### Work function and density of states near the Fermi level calculated for films with (100) faces

Calculated values of work function and density of states near the Fermi level are given below for 14 films with (100) faces. All were obtained with rSCAN using GPAW. The calculations were performed on structures previously relaxed at the PBEsol level.

| crystal | crystal structure | film | work function (eV) | DOS within 0.2 eV of the Fermi level (states/eV per atom) |
|---|---|---|---|---|
| Co3BP2(100) | – | 8 Å, B at the surface | 5.20 | 0.561 |
| Nb2Al3W3(100) | – | 8 Å, W at the surface | 5.01 | 0.692 |
| PtGe2(100) | Pnnm | 11.5 Å | 4.91 | 0.464 |
| TiTaCo2Si2(100) | Pmn2_1 | 7.3 Å | 4.69 | 0.987 |
| NbAl2Ru(100) | I-4m2 | 5.9 Å | 4.57 | 0.547 |
| W3BiP2(100) | – | 8 Å, Bi at the surface | 4.54 | 0.483 |
| GaSb(100) | – | 14 Å, Sb at the surface | 4.43 | 0.400 |
| Ti2Ge2BiSb(100) | – | 7 Å, Bi at the surface | 4.20 | 0.703 |
| CeIr2P2(100) | P4/nmm | 8.2 Å | 4.13 | 0.862 |
| WMoN(100) | I-4m2 | 8.5 Å | 4.08 | 0.496 |
| HfTiSi2(100) | Pmn2_1 | 5.5 Å | 4.04 | 0.454 |
| LaCu2Si2(100) | I4/mmm | 8.2 Å | 3.97 | 0.453 |
| ZrTi(100) | – | 8 Å, Ti at the surface | 3.29 | 1.037 |
| BaLi2Ga2(100) | I4/mmm | 9.9 Å | 2.84 | 0.406 |

- The values in the table give no indication of a clear link between the density of states near the Fermi level and the work function.
- The mean density of states near the Fermi level amounts to 0.795 states/eV per atom among the 4 crystals that contain titanium and to 0.536 states/eV per atom among the rest.
- Of all entries, the density of states near the Fermi level is highest for ZrTi(100) (1.037 states/eV per atom) and lowest for GaSb(100) (0.400 states/eV per atom).
- Although GaSb(100) and BaLi2Ga2(100) have almost equal densities of states near the Fermi level, 0.400 states/eV per atom and 0.406 states/eV per atom, their work functions are clearly different, at 4.43 eV and 2.84 eV.